**Computed band gap, volume per atom and density for crystals that contain barium**

We computed the band gap, volume per atom and density of 8 crystals that contain barium at the WC level in Quantum ESPRESSO, and the table gathers the values. The mean atomic mass in the table is not a calculated quantity. It follows directly from the chemical formula.

| crystal | structure | band gap (eV) | mean atomic mass (u) | volume per atom (Å³) | density (g/cm³) |
|---|---|---|---|---|---|
| CsBaI3 | Pnma | 3.6 | 130.2 | 48.313 | 4.475 |
| Ba2BiSbCl2O4 | Amm2 | 3.0 | 74.0 | 20.997 | 5.854 |
| BaSbClO2 | Cmcm | 2.9 | 65.3 | 20.505 | 5.289 |
| Ba2TiSnO6 | P4/mmm | 1.9 | 53.7 | 13.369 | 6.673 |
| BaSn3 | Cu3Au type | 0.0 | 123.4 | 29.193 | 7.017 |
| Ba3AsN | Pm-3m | 0.0 | 100.2 | 30.938 | 5.377 |
| Ba2TiTaO6 | Fm-3m | 0.0 | 59.9 | 13.161 | 7.563 |
| BaPtSi3 | I4mm | 0.0 | 83.3 | 19.435 | 7.120 |

Broadly, where the band gap is larger, the density is lower. The trend does not hold for Ba2TiSnO6 and Ba3AsN. Although the band gap of Ba2TiSnO6 is larger (1.9 eV versus 0.0 eV), its density (6.673 g/cm³) is higher than that of Ba3AsN (5.377 g/cm³).